Table of minimum direct gap, density and lattice parameter a for crystals of space group R3 that contain oxygen

This exercise uses calculated data for 11 crystals of space group R3 that contain oxygen. The table gives minimum direct gap, density and lattice parameter a, obtained with SCAN in VASP. The mean atomic masses require no calculation. They are taken from the formulas.

| crystal | minimum direct gap (eV) | density (g/cm³) | mean atomic mass (u) | a (Å) |
|---|---|---|---|---|
| YAl3O6 | 5.883 | 4.6 | 26.6 | 5.01 |
| Al3InO6 | 4.536 | 5.2 | 29.2 | 4.94 |
| KLiTaNbO6 | 3.250 | 5.5 | 41.6 | 5.55 |
| Na2BiSbO6 | 2.178 | 5.8 | 47.3 | 5.45 |
| NaLiTaNbO6 | 3.740 | 5.8 | 40.0 | 5.33 |
| YAlIn2O6 | 3.034 | 6.1 | 44.2 | 5.38 |
| LuAl3O6 | 5.955 | 6.2 | 35.2 | 4.98 |
| LiTaNbHO6 | 3.652 | 6.5 | 37.8 | 4.87 |
| LiTaNbAgO6 | 2.516 | 6.9 | 48.5 | 5.37 |
| MgHfZnSnO6 | 3.884 | 7.1 | 48.3 | 5.23 |
| ScAlBi2O6 | 3.314 | 7.9 | 58.6 | 5.55 |

There is a general trend between the mean atomic mass and the lattice parameter a. It is not strict, but a higher mean atomic mass mostly means a larger lattice parameter a. LiTaNbAgO6 and KLiTaNbO6 run against this tendency. Although LiTaNbAgO6 has the higher mean atomic mass (48.5 u, compared with 41.6 u for KLiTaNbO6), its lattice parameter a of 5.37 Å is smaller than the 5.55 Å of KLiTaNbO6. We should keep one limit in mind. The calculations say nothing about whether each crystal can be made. Some are purely theoretical.